### Calculated work function and density of states near the Fermi level of films that contain aluminium

All values in the table were calculated with WC in SIESTA and give the work function and density of states near the Fermi level of 13 films that contain aluminium. The calculations use structures previously relaxed with PBE.

\begin{tabular}{lrrrr}
\hline
crystal & crystal structure & film & work function (eV) & DOS within 0.2 eV of the Fermi level (states/eV per atom) \\
\hline
NbAlC2(0001) & – & 9 Å, Al at the surface & 5.0 & 0.27 \\
Al5Co2(100) & C2/m & 12.6 Å & 4.2 & 0.47 \\
Ti2AlC(11-20) & P6\_3/mmc & 7.7 Å & 2.8 & 0.80 \\
YAlNi(10-10) & P-62m & 12.1 Å & 2.5 & 0.86 \\
AlCo(001) & P2\_13 & 9.2 Å & 4.4 & 1.22 \\
AlCuH4(100) & Cmmm & 8.8 Å & 4.2 & 0.10 \\
Al4CuRu(100) & P4/nmm & 6.2 Å & 4.2 & 0.50 \\
AlCu(100) & C2/m & 6.0 Å & 4.1 & 0.35 \\
Al2CoCuRu2(100) & Cmmm & 6.2 Å & 4.6 & 1.19 \\
MnAlNiPd(110) & P4mm & 8.3 Å & 4.5 & 0.45 \\
GaAlSb2(010) & Cm & 5.6 Å & 4.3 & 0.36 \\
Al5Ni3Cu2(110) & P4/mmm & 4.1 Å & 4.5 & 0.42 \\
Ti3AlSi2(100) & – & 10 Å, Al at the surface & 3.0 & 0.69 \\
\hline
\end{tabular}

The work function ranges from 2.5 eV for YAlNi(10-10) to 5.0 eV for NbAlC2(0001). Across the table, the density of states near the Fermi level gives no clear indication of the work function.